Here we compare 10 crystals of space group Pmmm. For each, the table gives the volume per atom, density and formation energy. These were calculated with PBEsol, using GPAW.

| crystal | volume per atom (Å³) | density (g/cm³) | formation energy (eV/atom) |
|---|---|---|---|
| Zn4Cu2AuPt | 13.583 | 11.9 | −0.2410 |
| MnFePt2 | 13.827 | 15.0 | −0.1742 |
| SiGe2SnO8 | 9.752 | 6.0 | −1.9163 |
| Zr2Al12WMo | 15.946 | 5.1 | −0.3448 |
| Fe2CoPt | 12.262 | 12.4 | −0.0562 |
| FePdPt2 | 14.209 | 16.1 | −0.1475 |
| Ti2NClF2 | 13.197 | 3.8 | −2.3372 |
| TiSn3O8 | 10.456 | 7.0 | −1.8421 |
| NbVIr2O8 | 10.659 | 8.5 | −1.6879 |
| RbLaSi4 | 25.988 | 3.6 | −0.2415 |

A higher formation energy usually means a higher density in this table. The link is a tendency, not an exact one. RbLaSi4 and SiGe2SnO8 do not fit the tendency. RbLaSi4 has a higher formation energy (−0.2415 eV/atom, against −1.9163 eV/atom for SiGe2SnO8). Its density is lower all the same (3.6 g/cm³, against 6.0 g/cm³). The range of the density runs from 3.6 g/cm³ for RbLaSi4 to 16.1 g/cm³ for FePdPt2.